**Calculated elastic constant C33, Poisson's ratio and maximum zone-centre phonon frequency without LO shift of crystals of space group I4/mmm that contain silver**

The table lists elastic constant C33, Poisson's ratio and maximum zone-centre phonon frequency without LO shift for 6 crystals of space group I4/mmm that contain silver, calculated with MACE-MPA-0 in MACE 0.3.16.

| crystal | C33 (GPa) | Poisson's ratio | max. phonon at Γ, no LO shift (cm⁻¹) |
|---|---|---|---|
| NaAgS | 49.0 | 0.382 | 332 |
| In4Ag3 | 46.6 | 0.434 | 129 |
| YAgPt2O4 | 497.0 | 0.385 | 632 |
| AgPt2BiO4 | 411.6 | 0.383 | 579 |
| Na5Ag3O4 | 193.4 | 0.242 | 521 |
| Co3Ag | 228.8 | 0.349 | 224 |

- Elastic constant C33 ranges from 46.6 GPa for In4Ag3 to 497.0 GPa for YAgPt2O4.
- As maximum zone-centre phonon frequency without LO shift rises, elastic constant C33 mostly rises too.
- NaAgS and Co3Ag break the pattern. The maximum zone-centre phonon frequency without LO shift of NaAgS is higher (332 cm⁻¹ against 224 cm⁻¹), but its elastic constant C33 is lower (49.0 GPa against 228.8 GPa).
- The 3 entries that contain oxygen average 367.3 GPa in elastic constant C33, against 108.1 GPa for all other entries.